Using SevenNet, SevenNet-l3i5 calculations were carried out for 14 crystals of space group R3m. The table holds their calculated elastic constant C44, Young's modulus and elastic constant C33. Some of the crystals here exist only on paper, and the calculations did not indicate which of them can be made.

```
crystal      C44 (GPa)  Young's modulus (GPa)  C33 (GPa)
Ti4VCN4            131                    318     450.23
WMoC                80                    208     380.57
TaNb2Co7Mo3         59                    201     384.80
TiWN                38                    162     365.17
BaTiO3              29                     98     192.50
In5As2P3            25                     71      99.82
SiGeSn2             19                     50     101.20
Ga2In2SbAs3         18                     52      87.14
Zn5Hg2SeS6          17                     55     113.58
In2Pd3PCl           15                     52     107.67
HgGeSnO             13                     31      67.99
Si3Sn7              13                     43      74.18
ZnHgTeSe            13                     40      72.19
InAg3Au              8                     22     106.61
```

Ti4VCN4 had the highest Young's modulus, at 318 GPa, and InAg3Au the lowest, at 22 GPa. A higher elastic constant C44 tended to go with a higher Young's modulus.

SiGeSn2 (elastic constant C44 19 GPa, Young's modulus 50 GPa) and Zn5Hg2SeS6 (elastic constant C44 17 GPa, Young's modulus 55 GPa) did not fit: the crystal with the higher elastic constant C44 had the lower Young's modulus. The 3 crystals that contain titanium had a mean Young's modulus of 193 GPa. The others had a mean of 75 GPa.